Given below are band gap, lattice parameter c and density of 6 crystals of space group P6_222, as calculated with optB88-vdW using CP2K.

```
crystal  band gap (eV)  c (Å)  density (g/cm³)
SiO2             6.299  5.578            2.408
GeO2             2.988  5.972            3.483
TiO2             3.336  6.313            2.216
CrSi2            0.414  6.372            4.987
TaGe2            0.000  6.824           10.742
NbGe2            0.000  6.871            7.752
```

Averaged over the 3 crystals that contain oxygen, the band gap is 4.208 eV. Over the remaining crystals it is 0.138 eV. Where the band gap is larger, the density is usually lower. The trend is not followed by SiO2 and TiO2. The band gap of SiO2 is larger (6.299 eV, against 3.336 eV for TiO2), while the density of SiO2, at 2.408 g/cm³, is higher than the 2.216 g/cm³ of TiO2.